Each row gives maximum shift of a host atom and outward shift of the neighbours for one of 18 silicon vacancies. The values come from GFN1-xTB calculations in tblite 0.8.0.

```
crystal    crystal structure                                                                             defect  max. shift of a host atom (Å)  mean outward shift of neighbours (Å)
Si3Ge5                  P3m1                                         Si vacancy (site 3 of 3), cell of 31 atoms                           0.12                                -0.084
SiGe3                   P3m1                                         Si vacancy (site 2 of 2), cell of 31 atoms                           0.13                                -0.098
Si3Ge5Sn2                R3m                                        Si vacancy (next to 4 Ge), cell of 29 atoms                           0.13                                -0.095
Si3Ge2                   R3m                                         Si vacancy (site 5 of 6), cell of 39 atoms                           0.15                                -0.139
Si4Ge5Sn                 R3m                                         Si vacancy (site 2 of 4), cell of 29 atoms                           0.16                                -0.098
Si2Ge3Sn               I-4m2                                                       Si vacancy, cell of 29 atoms                           0.34                                -0.196
NbSi3C4                  R3m                                         Si vacancy (site 1 of 3), cell of 31 atoms                           0.47                                 0.292
Si                  I4_1/amd                Si vacancy, +1% biaxial strain in the (001) plane, cell of 31 atoms                           0.50                                -0.416
TaSi4C5                 P3m1                                         Si vacancy (site 2 of 4), cell of 39 atoms                           0.59                                 0.373
SiSn                     R3m                               Si vacancy (next to 1 Si and 3 Sn), cell of 31 atoms                           0.64                                -0.631
SiSn3                  P-4m2                                                       Si vacancy, cell of 31 atoms                           0.68                                -0.684
Si4GeSn3                 R3m                                         Si vacancy (site 3 of 4), cell of 31 atoms                           0.72                                -0.643
Si2GeSn                 Pmm2                                        Si vacancy (next to 4 Sn), cell of 23 atoms                           0.75                                -0.674
Si5Sn3                  Cmm2                                         Si vacancy (site 3 of 3), cell of 31 atoms                           0.94                                -0.357
SiGe3Sn4                P3m1                                                       Si vacancy, cell of 31 atoms                           1.56                                -0.437
Si7Sn                     Pm  Si vacancy (site 2 of 7), −1% biaxial strain in the (001) plane, cell of 31 atoms                           1.62                                -0.531
Si3Sn2                   R3m                                         Si vacancy (site 1 of 6), cell of 29 atoms                           1.65                                -0.435
SiGe6                   R-3m                                                       Si vacancy, cell of 55 atoms                           2.22                                -0.598
```

The largest outward shift of the neighbours is found for the Si vacancy in TaSi4C5, with 0.373 Å. The smallest is found for the Si vacancy in SiSn3, with -0.684 Å. The maximum shift of a host atom and the outward shift of the neighbours tend to move in opposite directions in this table.

The Si vacancy in Si3Sn2 and the Si vacancy in SiSn3 go against this tendency. The Si vacancy in Si3Sn2 has the larger maximum shift of a host atom of the two (1.65 Å against 0.68 Å). Yet its outward shift of the neighbours is larger: -0.435 Å against -0.684 Å. Of the crystals listed, 11 contain tin. Their mean outward shift of the neighbours is -0.435 Å, against -0.096 Å for the others.